### Computed values for crystals that contain phosphorus: volume per atom and density

For 14 crystals that contain phosphorus I ran PET-OMat-S calculations in UPET. The table shows the resulting volume per atom and density. The mean atomic mass in the table is taken from the formula and is not a calculation result.

| crystal | structure | volume per atom (Å³) | density (g/cm³) | mean atomic mass (u) |
|---|---|---|---|---|
| GaB3P4 | Amm2 | 13.89 | 3.38 | 28.3 |
| Al3Ga2P5 | R3m | 20.88 | 2.98 | 37.5 |
| CaCoNiP2 | I-4m2 | 14.21 | 5.13 | 43.9 |
| Al2GaInP4 | Pm | 22.16 | 3.40 | 45.3 |
| GaP | WC type | 17.95 | 4.66 | 50.3 |
| Al2GaInAsP3 | Cm | 22.78 | 3.70 | 50.8 |
| Al3InAs2P2 | Pmm2 | 23.45 | 3.61 | 50.9 |
| AlGa5As2P4 | Cm | 21.77 | 4.13 | 54.1 |
| Ga2AsP | C2/m | 22.60 | 4.51 | 61.3 |
| Ga4As3P | Pmm2 | 23.04 | 4.82 | 66.8 |
| InP | NiAs type | 21.65 | 5.59 | 72.9 |
| In2SbP | P4/mmm | 25.41 | 6.25 | 95.6 |
| In7Sb4P3 | Imm2 | 31.96 | 5.14 | 98.8 |
| ErP | rock salt | 22.11 | 7.44 | 99.1 |

The volume per atom ranges from 13.89 Å³ for GaB3P4 up to 31.96 Å³ for In7Sb4P3. The volume per atom and the mean atomic mass follow each other fairly well: a larger volume per atom mostly means a higher mean atomic mass, with some exceptions. It doesn't hold for every pair. For Al2GaInAsP3 I get a volume per atom of 22.78 Å³ and a mean atomic mass of 50.8 u, for InP a volume per atom of 21.65 Å³ and a mean atomic mass of 72.9 u, so Al2GaInAsP3 has the larger volume per atom but its mean atomic mass is lower. The mean volume per atom is 24.57 Å³ among the 6 crystals that contain indium, against 19.56 Å³ among those that don't.